### A table of computed formation energy, density and mean nearest-neighbour distance for crystals of three elements

We calculated the formation energy, density and mean nearest-neighbour distance of 10 crystals of three elements with PBE. The runs were done in VASP 6.6.1. The table below collects the results.

| crystal | structure | formation energy (eV/atom) | density (g/cm³) | mean nearest-neighbour distance (Å) |
|---|---|---|---|---|
| BaGa3In4 | P4/mmm | -0.232 | 6.23 | 2.91 |
| TiFeO3 | R32 | -2.192 | 4.79 | 1.99 |
| ZrFePd | Imma | -0.343 | 8.68 | 2.68 |
| TiBiO3 | cubic perovskite | -1.980 | 8.11 | 2.15 |
| TiGeO3 | R-3 | -2.300 | 3.57 | 1.92 |
| Nb3AlCo8 | C2/m | -0.251 | 8.75 | 2.48 |
| Cd5PbS6 | Cm | -0.572 | 4.82 | 2.58 |
| Ga2Cu2Pt | R3m | -0.120 | 10.52 | 2.61 |
| Ni2Cu3Ag3 | P-6m2 | 0.272 | 8.84 | 2.47 |
| Li2AgP | P6_3/mmc | -0.509 | 4.04 | 2.52 |

In most cases, the crystals with a higher formation energy also have a higher density. An exception appears for BaGa3In4 and ZrFePd. Their formation energies are -0.232 eV/atom and -0.343 eV/atom, so the formation energy of BaGa3In4 is higher. Their densities are 6.23 g/cm³ and 8.68 g/cm³, so the density of BaGa3In4 is lower. The comparison of Li2AgP with TiBiO3 gives another counterexample. For Li2AgP, the formation energy is -0.509 eV/atom, and for TiBiO3, it is -1.980 eV/atom. Despite the higher formation energy, Li2AgP has a density of 4.04 g/cm³, which is lower than the 8.11 g/cm³ of TiBiO3. Ni2Cu3Ag3 has the highest formation energy in the table, at 0.272 eV/atom. TiGeO3 has the lowest, at -2.300 eV/atom. The mean formation energy is -2.157 eV/atom over the 3 crystals that contain oxygen. It is -0.251 eV/atom over the remaining crystals.